## Table of density, formation energy and mean nearest-neighbour distance, crystals of space group C2/m that contain nitrogen

Calculations with PBEsol in VASP gave density, formation energy and mean nearest-neighbour distance for 9 crystals of space group C2/m that contain nitrogen. The results are listed below.

| crystal | density (g/cm³) | formation energy (eV/atom) | mean nearest-neighbour distance (Å) |
|---|---|---|---|
| ZrHf2TiN4 | 10.4 | -1.9485 | 2.20 |
| ZrTi2N3 | 6.2 | -1.9094 | 2.13 |
| Hf3Ti2WN6 | 11.9 | -1.6420 | 2.17 |
| Y6ScGaN8 | 5.9 | -1.6321 | 2.34 |
| La3Sc2N5 | 6.3 | -1.5250 | 2.34 |
| YSc2GaN4 | 5.4 | -1.4576 | 2.21 |
| Y3Al4N7 | 5.0 | -1.4084 | 2.07 |
| Y2ScInN4 | 6.2 | -1.3876 | 2.33 |
| Ta2Ru2CN3 | 12.4 | -0.2310 | 2.06 |

Here the density says little about the mean nearest-neighbour distance. No clear trend is seen. The density is highest for Ta2Ru2CN3 (12.4 g/cm³) and lowest for Y3Al4N7 (5.0 g/cm³). For the 4 crystals that contain yttrium, the density averages 5.6 g/cm³. For the remaining crystals it averages 9.4 g/cm³.